**Mean nearest-neighbour distance, density of states near the Fermi level and surface energy of films with (001) faces**

Listed here are 7 films with (001) faces together with their mean nearest-neighbour distance, density of states near the Fermi level and surface energy, each obtained from a PBE calculation in VASP.

| crystal | crystal structure | film | mean nearest-neighbour distance (Å) | DOS within 0.2 eV of the Fermi level (states/eV per atom) | surface energy (J/m²) |
|---|---|---|---|---|---|
| IrSi(001) | Pnma | 6.3 Å | 2.3844 | 0.39 | 2.1 |
| TiAl2(001) | I4_1/amd | 12.2 Å | 2.7340 | 0.48 | 1.6 |
| Cu2Rh(001) | I4/mmm | 10.9 Å | 2.5835 | 1.15 | 1.5 |
| Ag(001) | fcc | 10.4 Å | 2.9079 | 0.26 | 0.8 |
| BaNi2As2(001) | C2/m | 3.9 Å | 2.4630 | 0.49 | 0.6 |
| NaIn(001) | Fd-3m | 7.4 Å | 3.2255 | 0.65 | 0.4 |
| Te(001) | Pm-3m | 16.0 Å | 3.1328 | 0.63 | 0.2 |

The mean nearest-neighbour distance ranges from 2.3844 Å for IrSi(001) to 3.2255 Å for NaIn(001). The surface energy and the mean nearest-neighbour distance largely move against each other, and a smaller mean nearest-neighbour distance is found mostly among the crystals whose surface energy is higher. Compare TiAl2(001) with BaNi2As2(001). The former has the higher surface energy, 1.6 J/m² against 0.6 J/m², but its mean nearest-neighbour distance is larger, 2.7340 Å against 2.4630 Å.